Here we have 13 films that contain sulfur, and the table gives their ionisation energy, minimum direct gap, electron affinity and surface energy as we calculate them with r2SCAN in VASP 6.6.1.

| crystal | crystal structure | film | ionisation energy (eV) | minimum direct gap (eV) | electron affinity (eV) | surface energy (J/m²) |
|---|---|---|---|---|---|---|
| LaSO(110) | Cmce | 13.4 Å | 3.7 | 2.156 | 1.609 | 0.972 |
| NaYS2(11-20) | R-3m | 7.9 Å | 5.2 | 2.850 | 2.358 | 0.915 |
| SrS(110) | rock salt | 4.2 Å | 4.8 | 3.198 | 1.587 | 0.778 |
| BaNa2S2(11-20) | P-3m1 | 9.1 Å | 4.5 | 3.015 | 1.534 | 0.568 |
| Ga4CdAs4S(11-20) | R3m | 4.0 Å | 5.6 | 2.279 | 3.505 | 0.519 |
| PbSO3(010) | P2_1/m | 5.4 Å | 6.4 | 3.834 | 2.632 | 0.351 |
| ZnHgS2(10-10) | P6_3mc | 10.2 Å | 5.7 | 1.050 | 4.641 | 0.343 |
| K2S3(100) | Cmc2_1 | 3.6 Å | 4.9 | 2.321 | 2.649 | 0.320 |
| CdHg4S5(100) | Imm2 | 6.2 Å | 5.8 | 1.296 | 4.513 | 0.317 |
| Na3SbS4(001) | I-43m | 7.1 Å | 6.7 | 2.708 | 3.991 | 0.254 |
| HgGeS(11-20) | P3m1 | 8.9 Å | 5.2 | 1.277 | 4.357 | 0.225 |
| MgPbS2(010) | Pmmn | 14.2 Å | 4.7 | 1.901 | 3.075 | 0.218 |
| Hg2SeS(11-20) | P3m1 | 10.6 Å | 5.7 | 0.812 | 4.909 | 0.181 |

The electron affinity runs from 1.534 eV for BaNa2S2(11-20) up to 4.909 eV for Hg2SeS(11-20). The table shows a clear tendency. Crystals whose electron affinity is larger mostly have a minimum direct gap that is smaller. Not every pair follows it. Na3SbS4(001) has an electron affinity of 3.991 eV and LaSO(110) one of 1.609 eV, but the minimum direct gap of Na3SbS4(001) is 2.708 eV, which is larger than the 2.156 eV of LaSO(110). Compare PbSO3(010) and K2S3(100). Their electron affinity is nearly equal (2.632 eV and 2.649 eV), while their minimum direct gap is clearly apart (3.834 eV and 2.321 eV).